The ionisation energy and electron affinity of single layers that contain tellurium

I ran PBE calculations in GPAW for 12 single layers that contain tellurium, and the table below gives the ionisation energy and electron affinity that came out of them. Before these calculations, the structures were relaxed with PBEsol.

```
crystal	ionisation energy (eV)	electron affinity (eV)
WTe2	4.679	3.468
As2Te3	4.441	3.665
Sb2Te2Se	4.742	4.019
Bi2Sb4Te9	5.006	4.259
BiSb3Te4Se2	5.021	4.330
Bi6Te6SeS2	5.375	4.463
BiSb3Te2Se4	5.510	4.644
In2Sb4Te9	4.845	4.693
Bi3SbTeSe5	5.654	4.903
Zr4TeSe3S4	5.390	5.082
Zr2TeSeS2	5.342	5.097
Sn4TeSe4S3	5.925	5.209
```

The electron affinity ranges from 3.468 eV for WTe2 up to 5.209 eV for Sn4TeSe4S3. The electron affinity and the ionisation energy broadly go together here, so that a larger electron affinity usually comes with a higher ionisation energy. Not every pair fits, though. Zr2TeSeS2 has an electron affinity of 5.097 eV and BiSb3Te2Se4 one of 4.644 eV, so Zr2TeSeS2 is the one with the larger electron affinity, and still its ionisation energy of 5.342 eV is lower than the 5.510 eV of BiSb3Te2Se4. Among the crystals that contain sulfur, of which there are 4, the mean electron affinity comes to 4.963 eV. The other crystals have a mean of 4.248 eV.